# Crystals of space group C2/m: band gaps

The table holds 15 crystals of space group C2/m. It lists their band gaps. GPAW 26.7.0 was used to compute these with r2SCAN+D3(BJ). The mean atomic mass does not come from the calculations. The formula fixes it.

```
crystal,band gap (eV),mean atomic mass (u)
Sb2AsTeSe,0.000,105.0
Mo2SeS3,0.899,61.2
NbSnTe4,0.000,120.3
ReWS4,0.000,83.0
ZrTi2Te2Se4,0.000,84.2
Ta2PdSe6,0.000,104.7
ZrTiS4,0.560,44.6
GeSnO3,0.817,47.9
Bi2IBr,0.776,156.2
SiCl3,5.410,33.6
Zr2Sn3Se10,0.591,88.6
NbSbSe4,0.000,88.4
SnSeS,1.240,76.6
MgCdH4O4,3.121,20.5
In2Te3,0.000,122.5
```

Crystals with a higher mean atomic mass mostly have a smaller band gap. This is a tendency, not a strict rule. An exception: Bi2IBr has a mean atomic mass of 156.2 u, above the 83.0 u of ReWS4. Its band gap, 0.776 eV, is larger than the 0.000 eV of ReWS4. Compare also SnSeS with ZrTiS4. The mean atomic mass is higher for SnSeS, at 76.6 u against 44.6 u. The band gap does not follow. For SnSeS it is 1.240 eV, and for ZrTiS4 it is 0.560 eV, so it is larger for SnSeS.